The maximum zone-centre phonon frequency without LO shift, Debye temperature and elastic constant C13 of crystals that contain aluminium

The table below lists the maximum zone-centre phonon frequency without LO shift, Debye temperature and elastic constant C13 of 11 crystals that contain aluminium, which I calculated with SevenNet-l3i5 in SevenNet 0.13.0.

```
crystal      structure  max. phonon at Γ, no LO shift (cm⁻¹)  elastic Debye temperature (K)  C13 (GPa)
Hf3Nb3Al2C4       P3m1                                   656                            421        116
CaLaAlO4          I4mm                                   677                            543        128
LuAlGa2O6           R3                                   647                            501        102
Y2Sc3AlN6         P3m1                                   683                            670         97
Sc2TiAlO6       P4/mmm                                   833                            679        114
CrAlMo            I4mm                                   319                            402        132
Ta2Al3Pt      P6_3/mmc                                   567                            290        148
Ta2AlRu3        P4/mmm                                   371                            214        237
Y2ScAl2N5          R3m                                   743                            447         94
AlGaS3             R-3                                   377                            355         50
AlInFe2Co4      P4/nmm                                   325                            386        178
```

Where the Debye temperature is higher, the maximum zone-centre phonon frequency without LO shift is mostly higher as well. Compare CrAlMo and Ta2Al3Pt. The Debye temperature is 402 K for CrAlMo and 290 K for Ta2Al3Pt, the maximum zone-centre phonon frequency without LO shift 319 cm⁻¹ and 567 cm⁻¹. Here the crystal with the higher Debye temperature has the lower maximum zone-centre phonon frequency without LO shift, contrary to the trend. Here is another case that does not fit. Compared with Y2ScAl2N5, CaLaAlO4 has the higher Debye temperature, 543 K against 447 K, and still its maximum zone-centre phonon frequency without LO shift is lower: 677 cm⁻¹ as opposed to 743 cm⁻¹. Keep in mind that some of these crystals exist only on paper, and calculations like these do not show which of them can be made.